Table of electron–phonon coupling constant, electron mean free path at 300 K and density for crystals of two elements

What follows is a table of electron–phonon coupling constant, electron mean free path at 300 K and density for 18 crystals of two elements, computed with r2SCAN in the unnamed code. The mean atomic mass column did not need any calculation, since it comes straight from the chemical formula.

| crystal | structure | electron–phonon coupling λ | mean atomic mass (u) | electron mean free path at 300 K (nm) | density (g/cm³) |
|---|---|---|---|---|---|
| TaV | P4/mmm | 1.28 | 116 | 1.90 | 12.204 |
| In3Au2 | P-3m1 | 0.78 | 148 | 7.25 | 10.551 |
| Ti3Pd | Pm-3n | 0.76 | 63 | 1.51 | 6.482 |
| BaAu5 | P6/mmm | 0.74 | 187 | 5.16 | 13.959 |
| Ta6C5 | C2/m | 0.54 | 104 | 5.55 | 14.449 |
| RhIr | R-3m | 0.44 | 148 | 7.01 | 17.562 |
| Al2Pt | antifluorite | 0.43 | 83 | 13.19 | 8.046 |
| Rh2Ru | Immm | 0.42 | 102 | 7.96 | 12.465 |
| AlAg | P3m1 | 0.38 | 67 | 16.31 | 6.762 |
| YAl2 | cubic Laves | 0.35 | 48 | 7.64 | 3.918 |
| PtSn2 | fluorite | 0.34 | 144 | 14.17 | 10.535 |
| W2P3 | P-6m2 | 0.32 | 92 | 7.27 | 9.772 |
| AgAu3 | Pmm2 | 0.23 | 175 | 26.29 | 16.573 |
| YAu2 | I4/mmm | 0.22 | 161 | 15.21 | 12.808 |
| V3W5 | Im-3m | 0.21 | 134 | 18.14 | 15.012 |
| NbN | NiAs type | 0.18 | 53 | 15.44 | 8.331 |
| AlNi | P2_13 | 0.16 | 43 | 13.32 | 5.931 |
| AlRh | CsCl type | 0.12 | 65 | 59.82 | 8.169 |

Of the crystals in the table, TaV has the largest electron–phonon coupling constant (1.28) and AlRh the smallest electron–phonon coupling constant (0.12). On the whole, the electron–phonon coupling constant goes down as the electron mean free path at 300 K goes up: where the electron mean free path at 300 K is longer, the electron–phonon coupling constant is mostly smaller. The tendency does not hold for AlAg and AlNi. Although AlAg has a longer electron mean free path at 300 K (16.31 nm against 13.32 nm), its electron–phonon coupling constant (0.38) is larger than that of AlNi (0.16).